# Worked example: elastic constant C11 and density of crystals that contain gallium

Here we look at 11 crystals that contain gallium. For each one, the elastic constant C11 and density were calculated with PET-OMat-S, using UPET.

```
crystal     structure  C11 (GPa)  density (g/cm³)
YSc3GaN5          R3m      346.6            5.114
Mn3GaC          Pm-3m      318.9            7.446
Al2GaAsN4       I-42m      200.9            4.356
Ga2B2PN3         P3m1      199.5            4.672
Al3GaB2P6        P31m      177.8            2.828
Y5Ga2N7           R3m      168.8            4.878
GaAs        rock salt      137.3            6.143
Ga2S3            R-3c      135.3            4.169
Ga2AsP           R-3m      125.4            5.545
YGa3       Cu3Au type      105.5            6.257
SrZn3Ga          I4mm       78.6            5.620
```

- Sorting the table by elastic constant C11 does not put the density into any recognisable order.
- The density ranges from 2.828 g/cm³ for Al3GaB2P6 up to 7.446 g/cm³ for Mn3GaC.
- Among the crystals in the table, 3 contain phosphorus. Their mean density is 4.348 g/cm³, whereas the mean for the others is 5.498 g/cm³.